### Crystals of four elements: minimum direct gaps

We calculated minimum direct gaps for 17 crystals of four elements. The method was HSE06@PBE. The program was GPAW 26.7.0. The results are listed below. Geometries were taken from a PBE relaxation done beforehand. The mean atomic mass is derived from the formula, not from the calculations.

```
crystal             mean atomic mass (u)  minimum direct gap (eV)
Na2Bi2Te3Se (Imm2)                   116                     0.90
KAgIBr (R3m)                          88                     3.31
GeSnTeS (Cm)                          88                     0.68
Cs2CaZnBr6 (Fm-3m)                    85                     3.66
K2Mg2BiSb (P4mm)                      76                     1.35
Ba3MgP2O (P4/mmm)                     73                     1.27
BaSrHf2O6 (Amm2)                      68                     5.67
La2LuYO6 (Pm)                         64                     6.06
YZnAsO (P4/nmm)                       61                     1.93
Sr2PtTeO6 (I4/m)                      59                     0.42
Sr2BiAsO6 (I4/m)                      56                     3.69
CaZn3Cd2O6 (P3m1)                     46                     1.73
YAlInN3 (Cm)                          45                     2.25
Y3Al3In2N8 (Pm)                       43                     2.33
SiGe2PbO8 (P3)                        42                     3.45
Ba2H3S6N (P-62m)                      40                     1.72
Zr2SiGeO8 (Cmmm)                      34                     3.07
```

The minimum direct gap does not follow the mean atomic mass in any clear way here. The minimum direct gap ranges from 0.42 eV for Sr2PtTeO6 to 6.06 eV for La2LuYO6.